### Films that contain titanium, density of states near the Fermi level and work function

For 18 films that contain titanium I calculated the density of states near the Fermi level and work function with optB88-vdW, running the calculations in CP2K 2026.2. The table lists the results. The structures used here had already been relaxed with PBE.

| crystal | crystal structure | film | DOS within 0.2 eV of the Fermi level (states/eV per atom) | work function (eV) |
|---|---|---|---|---|
| Ti5Nb(010) | Cm | 5.7 Å | 1.67 | 3.6 |
| TiW(010) | Cmmm | 11.4 Å | 1.45 | 4.8 |
| Ti3Mo4(110) | C2/m | 8.5 Å | 1.27 | 4.5 |
| Ti5Te4(001) | I4/m | 5.6 Å | 1.00 | 4.1 |
| TiS(11-20) | WC type | 8.2 Å | 0.83 | 4.0 |
| TiGe2(001) | Fddd | 11.0 Å | 0.78 | 4.3 |
| ZrTiSi2(010) | Pmc2_1 | 10.4 Å | 0.74 | 4.1 |
| TiTaAl4(010) | Amm2 | 3.9 Å | 0.69 | 4.4 |
| TiPtSi2(100) | Pmn2_1 | 4.0 Å | 0.64 | 4.9 |
| ZrTiSi4(110) | F222 | 6.4 Å | 0.53 | 4.2 |
| Hf2Ti2CN3(11-20) | R-3m | 7.8 Å | 0.50 | 3.6 |
| TiNbO4(100) | Cmmm | 13.4 Å | 0.49 | 5.1 |
| Ti3NbN4(100) | I4/mmm | 6.4 Å | 0.45 | 3.2 |
| Ti2NbCN2(10-10) | P-3m1 | 10.6 Å | 0.44 | 4.1 |
| TiWO4(001) | P2_1/c | 7.5 Å | 0.42 | 4.6 |
| Ti3CN2(10-10) | P-3m1 | 10.5 Å | 0.40 | 4.1 |
| Ti2CN(110) | P4/mmm | 10.7 Å | 0.34 | 3.8 |
| TiTaC2(110) | P4/mmm | 11.0 Å | 0.33 | 4.1 |

In this table I see no clear relation between the density of states near the Fermi level and the work function. I split the table into the 5 crystals that contain carbon and the others. The mean density of states near the Fermi level is 0.40 states/eV per atom for the first group and 0.84 states/eV per atom for the second.